Listed are 7 crystals that contain lanthanum with their degree of spin polarisation near the Fermi level, maximum atomic spin moment and density of states near the Fermi level, all calculated with LDA (VWN) as implemented in FLEUR MaX-R8.1. Structures used here come from an earlier relaxation with PBE.

```
crystal,structure,degree of spin polarisation (%),max. spin moment of an atom (μB),DOS within 0.2 eV of the Fermi level (states/eV per atom)
LaPrAl2Si2,Imm2,87,2.1,2.406
LaMnCu,Imma,47,2.8,1.381
LaMnFe,Imma,29,2.4,1.202
La2Al3Fe,R-3m,35,2.3,0.960
LaMnCo,Imma,8,2.6,0.914
LaCoO3,R-3c,71,1.2,0.805
La2ScFeO6,R-3,6,3.5,0.534
```

The maximum atomic spin moment ranges from 1.2 μB for LaCoO3 to 3.5 μB for La2ScFeO6. The maximum atomic spin moment tends to run against the degree of spin polarisation near the Fermi level: a higher degree of spin polarisation near the Fermi level usually comes with a smaller maximum atomic spin moment. Compare LaMnCu with LaMnFe: the degree of spin polarisation near the Fermi level is 47 % against 29 %, while the maximum atomic spin moment is 2.8 μB against 2.4 μB, so the maximum atomic spin moment of LaMnCu is larger despite its higher degree of spin polarisation near the Fermi level.